**Calculated ionisation energy, minimum direct gap and electron affinity of films with (11-20) faces**

We report the ionisation energy, minimum direct gap and electron affinity of 9 films with (11-20) faces. Every value results from a calculation with PBE0@PBE in GPAW. Before computing these values, we optimize the structures with LDA.

```
crystal           crystal structure             film  ionisation energy (eV)  minimum direct gap (eV)  electron affinity (eV)
NaNbO3(11-20)                   R3c            5.4 Å                   7.167                      6.0                     1.2
SnC(11-20)                 wurtzite  3.5 Å, H-capped                   6.370                      5.7                     1.0
Cs2ICl(11-20)                  R-3m           10.0 Å                   6.212                      5.4                     0.8
Mg3ZnO4(11-20)                 P3m1            6.4 Å                   7.257                      4.9                     2.3
Si3Ge(11-20)                   P3m1  3.8 Å, H-capped                   6.375                      4.7                     2.0
Mg2ZnCdO4(11-20)               P3m1            4.9 Å                   7.252                      4.2                     3.1
Zn2CdTe3(11-20)                P3m1            4.3 Å                   6.200                      3.8                     2.4
NaAlSeS(11-20)                  R3m           16.2 Å                   5.883                      3.7                     2.3
InAlN2(11-20)                  P3m1            6.6 Å                   6.527                      2.9                     3.6
```

Of all entries, NaNbO3(11-20) shows the largest minimum direct gap, at 6.0 eV, while InAlN2(11-20) shows the smallest minimum direct gap, at 2.9 eV. The minimum direct gap and the electron affinity run in opposite directions: where the minimum direct gap is larger, the electron affinity is usually smaller. The trend does not hold for NaNbO3(11-20) and Cs2ICl(11-20). Although the minimum direct gap of NaNbO3(11-20) is larger (6.0 eV against 5.4 eV), its electron affinity is larger (1.2 eV against 0.8 eV). Another exception involves NaAlSeS(11-20) and Mg2ZnCdO4(11-20). Here Mg2ZnCdO4(11-20) shows the larger minimum direct gap, 4.2 eV against 3.7 eV, and nevertheless a larger electron affinity, 3.1 eV against 2.3 eV for NaAlSeS(11-20).